Elastic constant C12, mean nearest-neighbour distance, degree of spin polarisation near the Fermi level and maximum atomic spin moment for a set of crystals of the Cu3Au type

What follows is a table of 6 crystals of the Cu3Au type with their elastic constant C12, mean nearest-neighbour distance, degree of spin polarisation near the Fermi level and maximum atomic spin moment, each value calculated with AM05 in VASP 6.6.1.

\begin{tabular}{lrrrr}
\hline
crystal & C12 (GPa) & mean nearest-neighbour distance (Å) & degree of spin polarisation (\%) & max. spin moment of an atom (μB) \\
\hline
MnNi3 & 158.06 & 2.47 & 13 & 3.03 \\
MnPt3 & 203.00 & 2.73 & 30 & 3.66 \\
NiPt3 & 223.51 & 2.70 & 43 & 0.70 \\
FeNi3 & 176.41 & 2.46 & 59 & 2.82 \\
Co3Pt & 191.53 & 2.54 & 64 & 1.73 \\
Ni3Pt & 194.52 & 2.54 & 64 & 0.67 \\
\hline
\end{tabular}

NiPt3 comes out with the highest elastic constant C12 in the table (223.51 GPa), and MnNi3 with the lowest elastic constant C12 (158.06 GPa). The elastic constant C12 and the mean nearest-neighbour distance broadly go together here, so that a higher elastic constant C12 usually comes with a larger mean nearest-neighbour distance. An example that does not follow the pattern is NiPt3, whose elastic constant C12 of 223.51 GPa exceeds the 203.00 GPa of MnPt3, while the mean nearest-neighbour distance of NiPt3 (2.70 Å) is smaller than that of MnPt3 (2.73 Å).